Using PBE in Quantum ESPRESSO 7.5, we calculated the minimum direct gaps of 18 crystals that contain barium, and the results are listed below. For the record, PBEsol was used to relax the crystal structures before these values were calculated. The column for mean atomic mass is taken from the formula of each crystal, not from the calculations.

```
crystal,structure,mean atomic mass (u),minimum direct gap (eV)
Cs2BaSnI6,P4/m,128.33,1.61
Ba2TaBiO6,R-3,76.06,2.60
Ba2TaBiO6,Fm-3m,76.06,2.63
Ba2ZrS4,I4/mmm,70.59,0.69
BaSrHf2O6,Fm-3m,67.79,3.83
Ba2HfTiO6,Amm2,59.70,3.10
Ba2HfTiO6,P4mm,59.70,2.59
Ba2ScTaO6,P4/mmm,59.66,1.30
BaLiP,P-62m,58.41,0.77
Ba2TaAlO6,P4/mmm,57.86,1.41
Ba2ZnTeO6,Fm-3m,56.36,0.77
BaCaZrHfO6,Pmmm,54.31,3.56
BaZr2SnO6,P4/mmm,53.45,3.16
Ba2ZrTiO6,P4mm,50.97,2.49
Ba3ZrTi2O9,P4mm,49.53,2.08
BaSrTiSnO6,I-4,48.75,3.10
BaCaZr2O6,P4/mmm,45.59,3.57
BaCaTi2O6,P4/mmm,36.91,2.15
```

No clear pattern connects mean atomic mass with minimum direct gap across the table. Despite nearly matching mean atomic mass (59.70 u for Ba2HfTiO6 (P4mm), 59.66 u for Ba2ScTaO6), the two differ clearly in minimum direct gap, with 2.59 eV and 1.30 eV. Of all entries, BaSrHf2O6 has the largest minimum direct gap at 3.83 eV, and Ba2ZrS4 has the smallest minimum direct gap at 0.69 eV.